For 15 crystals that contain oxygen, volume per atom, formation energy and minimum optical phonon frequency were calculated with MACE-MPA-0, using MACE.

| crystal | structure | volume per atom (Å³) | formation energy (eV/atom) | min. optical phonon at Γ (cm⁻¹) |
|---|---|---|---|---|
| Al2CdSnO6 | P-6m2 | 12.77 | −1.7386 | −272.0 |
| Ca2Ir2O5 | P4/mmm | 13.26 | −1.5166 | −260.1 |
| TiGe2O6 | C222 | 18.04 | −2.2375 | −74.9 |
| HfTiGe2O6 | Fm-3m | 12.77 | −2.1960 | −247.3 |
| LaLuIn2O6 | R32 | 13.87 | −2.5875 | −173.8 |
| ZrSiGe2O6 | Amm2 | 13.43 | −2.2641 | −156.5 |
| Cu2SnO4 | spinel | 11.68 | −0.9767 | 56.3 |
| Sr2PtSO6 | I4/m | 12.73 | −1.6020 | −69.4 |
| NbIn2SbO8 | Cm | 14.78 | −1.9392 | −58.5 |
| KZr2BiO6 | Pmm2 | 15.10 | −2.7160 | −45.4 |
| La2AlBiO6 | P-6m2 | 16.04 | −2.8393 | −217.0 |
| LuYSi2O7 | C2 | 13.06 | −3.4262 | 101.2 |
| Lu2ScNbO7 | Cm | 15.51 | −3.4708 | 82.5 |
| Ca2ZrSnO6 | Fm-3m | 13.93 | −2.7540 | −229.6 |
| MgPt6PbO8 | Pm-3 | 12.38 | −0.8375 | 73.6 |

The volume per atom and the formation energy tend to move in opposite directions: a larger volume per atom mostly comes with a lower formation energy. Compare TiGe2O6 and LuYSi2O7: the volume per atom is larger for TiGe2O6 (18.04 Å³, against 13.06 Å³), but the formation energy is higher (−2.2375 eV/atom, against −3.4262 eV/atom). Of all crystals here, TiGe2O6 has the largest volume per atom and Cu2SnO4 the smallest. A negative frequency in the table marks an imaginary mode. Such a mode means the structure is unstable as given. Some of these crystals exist only on paper. Calculations like these do not tell whether all of them can be made.